Crystals of space group I4/mmm that contain iron compared by volume per atom and density of states near the Fermi level

This brief covers 6 crystals of space group I4/mmm that contain iron. For each, it gives volume per atom and density of states near the Fermi level. The values come from HSE06 calculations run in the unnamed plane-wave code.

```json
[
  {"crystal": "Sc2Zn4FeGe2", "volume per atom (Å³)": 17.390, "DOS within 0.2 eV of the Fermi level (states/eV per atom)": 0.315},
  {"crystal": "Sc2Ga4FeGe2", "volume per atom (Å³)": 17.044, "DOS within 0.2 eV of the Fermi level (states/eV per atom)": 0.305},
  {"crystal": "Sc2Al4FeGe2", "volume per atom (Å³)": 16.867, "DOS within 0.2 eV of the Fermi level (states/eV per atom)": 0.336},
  {"crystal": "Fe2PdPt5", "volume per atom (Å³)": 14.675, "DOS within 0.2 eV of the Fermi level (states/eV per atom)": 0.392},
  {"crystal": "Fe2NiPt5", "volume per atom (Å³)": 14.334, "DOS within 0.2 eV of the Fermi level (states/eV per atom)": 0.336},
  {"crystal": "V7Fe", "volume per atom (Å³)": 12.505, "DOS within 0.2 eV of the Fermi level (states/eV per atom)": 0.746}
]
```

Sorting by density of states near the Fermi level roughly reverses the order by volume per atom. The crystals with a higher density of states near the Fermi level mostly show a smaller volume per atom. Compare Sc2Zn4FeGe2 with Sc2Ga4FeGe2. The density of states near the Fermi level of Sc2Zn4FeGe2 is higher, at 0.315 states/eV per atom against 0.305 states/eV per atom. The volume per atom of Sc2Zn4FeGe2 is larger, at 17.390 Å³ against 17.044 Å³. This breaks the trend. Split the table by whether the crystals contain germanium. The 3 that do average 17.100 Å³ in volume per atom. The rest average 13.838 Å³.